For 14 crystals of four elements, the table gives the band gap, mean nearest-neighbour distance and effective electron mass that PBE calculations in VASP yield. We take the mean atomic mass from the chemical formula. No calculation is needed for it.

```
crystal     structure  band gap (eV)  mean atomic mass (u)  mean nearest-neighbour distance (Å)  electron mass (mₑ)
SiGeSN2            Cm            2.9                 32.16                                1.848                0.45
ZrTiSn2O8         I-4            2.3                 42.04                                1.971                0.74
La2TiRuO6         R-3            0.9                 52.28                                2.072                0.86
La2LuAlO6          Cm            3.2                 57.58                                2.080                0.47
ZrTiGe2O6      P4/mmm            1.0                 38.03                                2.116                0.27
Sr3MgNb2O9      P-3m1            2.8                 41.13                                2.145                0.69
Ba3Nb2ZnO9      P-3m1            2.9                 53.81                                2.178                0.92
Tl6BiSbO6          Cm            1.3                118.07                                2.278                0.52
AlGa5As5P          Pm            0.5                 65.10                                2.454                0.04
Zn5Te2Se2S         Cm            0.9                 77.21                                2.475                0.09
La3LuCl4O4       I4mm            4.2                 66.46                                2.574                0.96
BaCu2SnSe4       Ama2            0.4                 87.38                                2.595                0.12
Mg2ZnCdTe4         Cm            1.3                 92.10                                2.756                0.13
Cs4TiSnI12       R-3m            0.5                123.39                                3.147                0.43
```

- Crystals with a larger band gap mostly have a larger effective electron mass as well.
- The tendency does not hold for SiGeSN2 and La2TiRuO6. Although SiGeSN2 has a larger band gap (2.9 eV against 0.9 eV), its effective electron mass is smaller than that of La2TiRuO6 (0.45 mₑ against 0.86 mₑ).
- Crystals that contain oxygen, 8 in this table, reach a mean band gap of 2.3 eV, while the others average 1.1 eV.